# Formation energy, density and volume per atom of crystals that contain strontium

Here 9 crystals that contain strontium appear with their formation energy, density and volume per atom, each computed with r2SCAN using VASP.

| crystal | structure | formation energy (eV/atom) | density (g/cm³) | volume per atom (Å³) |
|---|---|---|---|---|
| SrAl2Si2 | P-3m1 | −0.3587 | 2.90 | 22.61 |
| SrMgS2 | P4/mmm | −1.8630 | 3.14 | 23.28 |
| Sr3SiO | Pm-3m | −1.4866 | 3.98 | 25.64 |
| Sr2SO | P4/mmm | −2.4858 | 4.02 | 23.07 |
| Sr2LaNbO6 | P4/mmm | −2.9785 | 5.18 | 16.12 |
| BaSrTiO4 | I4mm | −3.3114 | 5.46 | 14.64 |
| Sr2ZrSnO6 | P4/mcc | −3.0825 | 5.85 | 13.65 |
| SrPd | Cmcm | −0.6081 | 5.91 | 27.26 |
| SrPbO3 | Imma | −1.9499 | 7.63 | 14.92 |

Crystals with a higher formation energy mostly have a larger volume per atom as well. SrAl2Si2 breaks the pattern relative to SrMgS2. Its formation energy is higher (−0.3587 eV/atom against −1.8630 eV/atom), and still its volume per atom is smaller (22.61 Å³ against 23.28 Å³). Sr2ZrSnO6 shows the smallest volume per atom, 13.65 Å³, and SrPd the largest, 27.26 Å³.